**Calculated longitudinal speed of sound and mean nearest-neighbour distance of crystals of three elements**

This table covers 13 crystals of three elements. For each, it gives the longitudinal speed of sound and mean nearest-neighbour distance. We calculated them with MACE-MPA-0 in MACE.

| crystal | structure | longitudinal speed of sound (km/s) | mean nearest-neighbour distance (Å) |
|---|---|---|---|
| In4Sb3P | Amm2 | 3.587 | 2.72 |
| Y3Zn2Au | P4/mmm | 3.904 | 3.10 |
| MnNiPt | P3m1 | 4.372 | 2.55 |
| NiCu2Ir | Pmm2 | 4.540 | 2.56 |
| Hf5As4C | R-3m | 4.697 | 2.58 |
| Ga6P5N | P31m | 5.514 | 2.22 |
| TaW5Mo2 | Pm | 5.617 | 2.73 |
| Mg2Sc6N | Fm-3m | 5.879 | 2.46 |
| Fe6Co5Ni | Pmmm | 6.352 | 2.47 |
| Ti3Be2Ga | P-3m1 | 6.444 | 2.56 |
| TaNbN2 | P-6 | 6.603 | 2.07 |
| W3MoC4 | Imm2 | 7.359 | 2.19 |
| ReMo2O9 | P-3m1 | 8.022 | 1.90 |

The mean nearest-neighbour distance tends to fall as the longitudinal speed of sound rises. When the longitudinal speed of sound is higher, the mean nearest-neighbour distance is mostly smaller. An exception is TaW5Mo2. Its longitudinal speed of sound of 5.617 km/s is higher than the 4.372 km/s of MnNiPt. Its mean nearest-neighbour distance of 2.73 Å is larger than the 2.55 Å of MnNiPt. With 5.514 km/s and 5.617 km/s, Ga6P5N and TaW5Mo2 hardly differ in longitudinal speed of sound. In mean nearest-neighbour distance they clearly do, with 2.22 Å and 2.73 Å. A mean longitudinal speed of sound of 6.999 km/s holds for the 3 crystals that contain molybdenum. The other crystals have a mean longitudinal speed of sound of 5.189 km/s. In this table, the longitudinal speed of sound of ReMo2O9 is the highest, at 8.022 km/s. That of In4Sb3P is the lowest, at 3.587 km/s.